## Fermi velocity and density of states near the Fermi level for crystals with the Heusler structure

Below you will find 11 crystals with the Heusler structure. Their Fermi velocity and density of states near the Fermi level were computed with PBEsol in PySCF. All structures used here were first relaxed with r2SCAN. We list the mean atomic mass for reference. It is obtained from the formula alone.

```
crystal	mean Fermi velocity (×10⁵ m/s)	DOS within 0.2 eV of the Fermi level (states/eV per atom)	mean atomic mass (u)
MnAlFe2	1.444	1.5	48
AlGaRu2	5.041	0.8	75
MnAlNi2	4.404	0.7	50
AlGaCo2	2.773	0.6	54
CuPd2Ge	7.284	0.5	87
AlGaNi2	7.108	0.4	54
AlCuPd2	7.222	0.4	76
InCuPd2	7.992	0.4	98
CuPd2Sn	8.909	0.4	99
MnAlRu2	3.248	0.3	71
Cu2AgSn	12.120	0.2	88
```

The Fermi velocity ranges from 1.444 ×10⁵ m/s for MnAlFe2 up to 12.120 ×10⁵ m/s for Cu2AgSn. Crystals with a higher mean atomic mass tend to have a higher Fermi velocity as well, though not in every case. An example that breaks the pattern: AlGaCo2 (mean atomic mass 54 u, Fermi velocity 2.773 ×10⁵ m/s) and MnAlNi2 (mean atomic mass 50 u, Fermi velocity 4.404 ×10⁵ m/s). Although the mean atomic mass of AlGaCo2 is higher, its Fermi velocity is lower. The mean atomic mass of CuPd2Ge (87 u) is very close to that of Cu2AgSn (88 u). Their Fermi velocity, 7.284 ×10⁵ m/s and 12.120 ×10⁵ m/s, is clearly different. Crystals that contain copper (5 of them) have a mean Fermi velocity of 8.705 ×10⁵ m/s, whereas the other crystals average 4.003 ×10⁵ m/s.